# Calculated Fermi velocity, density of states near the Fermi level and volume per atom of crystals of two elements

The table below gives the Fermi velocity, density of states near the Fermi level and volume per atom of 9 crystals of two elements, which I calculated with rev-vdW-DF2 in Quantum ESPRESSO 7.5.

\begin{tabular}{lrrrr}
\hline
crystal & structure & mean Fermi velocity (×10⁵ m/s) & DOS within 0.2 eV of the Fermi level (states/eV per atom) & volume per atom (Å³) \\
\hline
TiS2 & R-3m & 2.900 & 0.154 & 20.7 \\
GeSe & zinc blende & 3.533 & 0.185 & 31.2 \\
Cu2Au & CdI2 type & 10.570 & 0.298 & 14.0 \\
TaC & rock salt & 9.461 & 0.319 & 11.1 \\
ZrN & rock salt & 10.160 & 0.335 & 12.0 \\
HBr & rock salt & 3.766 & 0.443 & 14.3 \\
Se2C & CdI2 type & 5.809 & 0.612 & 16.6 \\
VN & rock salt & 4.328 & 0.854 & 8.6 \\
AuS2 & Fmmm & 2.948 & 1.034 & 22.1 \\
\hline
\end{tabular}

As a rule, a larger volume per atom goes with a lower Fermi velocity here, with some exceptions. Cu2Au and VN go against this: Cu2Au has the larger volume per atom of the two (14.0 Å³ against 8.6 Å³), yet its Fermi velocity is higher (10.570 ×10⁵ m/s against 4.328 ×10⁵ m/s). GeSe and TiS2 likewise go against the tendency. Although GeSe has the larger volume per atom of the two, at 31.2 Å³ versus 20.7 Å³ for TiS2, its Fermi velocity of 3.533 ×10⁵ m/s is higher than that of TiS2, which is 2.900 ×10⁵ m/s. I find the largest value of volume per atom for GeSe, 31.2 Å³, and the smallest for VN, 8.6 Å³.